### Table of work function and density of states near the Fermi level for films that contain palladium

Calculations with optB86b-vdW in VASP gave the work function and density of states near the Fermi level shown here for 10 films that contain palladium. Lattice parameters and atomic positions come from an earlier relaxation with PBEsol.

| crystal | crystal structure | film | work function (eV) | DOS within 0.2 eV of the Fermi level (states/eV per atom) |
|---|---|---|---|---|
| NiPdSi2(010) | Pmn2_1 | 21.5 Å | 4.9 | 0.347 |
| ZnAlPd(110) | – | 8 Å, Zn at the surface | 4.2 | 0.392 |
| NiPdGe2(010) | Pmn2_1 | 16.7 Å | 4.8 | 0.416 |
| ZnAl2AgPd2(110) | – | 8 Å, Ag at the surface | 4.5 | 0.422 |
| PdPtSi2(010) | Pmc2_1 | 18.0 Å | 4.9 | 0.423 |
| InPd(110) | CsCl type | 11.5 Å | 4.7 | 0.433 |
| GaInNi2Pd2Sb2(100) | – | 7 Å, Ga at the surface | 4.7 | 0.437 |
| InNiPdSb(100) | – | 7 Å, In at the surface | 4.6 | 0.441 |
| ZnAl4Pd(11-20) | R-3m | 8.3 Å | 4.6 | 0.448 |
| InNi2Pd2SnSb2(100) | – | 7 Å, Sn at the surface | 4.6 | 0.476 |

Averaged over the 3 crystals that contain zinc, the work function is 4.4 eV. Over the others it is 4.7 eV. Sorting the entries by density of states near the Fermi level does not bring the work function into any clear order.